### Substitution energy, change in volume per atom and distance to the site's neighbours of selenium-doped crystals

The substitution energy, change in volume per atom and distance to the site's neighbours below were calculated for 10 selenium-doped crystals with PET-OMat-S, using UPET.

| crystal | crystal structure | defect | substitution energy (eV) | change in volume (%) | mean distance to neighbours (Å) |
|---|---|---|---|---|---|
| CdCu2SiTe4 | I-42m | Se-doped, cell of 32 atoms | -0.295 | -1.31 | 2.5142 |
| IrSbS | Pmn2_1 | Se-doped, cell of 24 atoms | 0.134 | 1.03 | 2.5700 |
| Al2AsP | P3m1 | Se-doped, +1.2% biaxial strain in the (0001) plane, cell of 36 atoms | 0.093 | 0.17 | 2.5756 |
| Al2SbAs | P-4m2 | Se-doped, cell of 32 atoms | -0.876 | -1.37 | 2.5938 |
| MgCdS2 | P3m1 | Se-doped, cell of 36 atoms | 0.263 | 0.81 | 2.6060 |
| AlGaInP3 | Imm2 | Se-doped, cell of 30 atoms | -0.134 | 1.02 | 2.6315 |
| K2GeAs2 | Ibam | Se-doped, cell of 30 atoms | -0.800 | 0.19 | 2.6563 |
| HfP | P6_3/mmc | Se-doped, cell of 32 atoms | 0.960 | 0.80 | 2.6857 |
| Zr2CS | P6_3/mmc | Se-doped, cell of 32 atoms | 0.767 | 0.87 | 2.7433 |
| In3SbP2 | P3m1 | Se-doped, cell of 24 atoms | -0.972 | -1.01 | 2.7772 |

The largest distance to the site's neighbours belongs to Se-doped In3SbP2 at 2.7772 Å, the smallest distance to the site's neighbours to Se-doped CdCu2SiTe4 at 2.5142 Å. The change in volume per atom says little about the distance to the site's neighbours in this set of crystals. The energies given are for neutral defects whose atoms are exchanged with the pure elements.